**A data brief on crystals that contain antimony: minimum direct gap and effective hole mass**

This brief collects calculated values of minimum direct gap and effective hole mass for 9 crystals that contain antimony. All calculations were done with PBE+D3(BJ) in CP2K. Structural relaxation was done beforehand, with PBE.

| crystal | minimum direct gap (eV) | hole mass (mₑ) |
|---|---|---|
| Al2GaInSb4 (P-4m2) | 0.31 | 0.1 |
| Al4Sb2AsP (P-42m) | 0.65 | 0.2 |
| Al8GaInSb10 (Cm) | 0.76 | 0.1 |
| Al5Sb2P3 (R3m) | 0.48 | 0.2 |
| AlGaSbP (Cm) | 0.47 | 0.5 |
| SrMg2Sb2 (P-3m1) | 1.50 | 0.2 |
| Al4SbAs3 (P-43m) | 0.74 | 0.2 |
| B4Sb2AsP (P-42m) | 0.90 | 0.3 |
| B4SbP3 (P-43m) | 0.95 | 0.3 |

Across these entries, the minimum direct gap and the effective hole mass vary without an evident pattern between them. The mean minimum direct gap is 0.57 eV among the 6 crystals that contain aluminium and 1.12 eV among those that do not.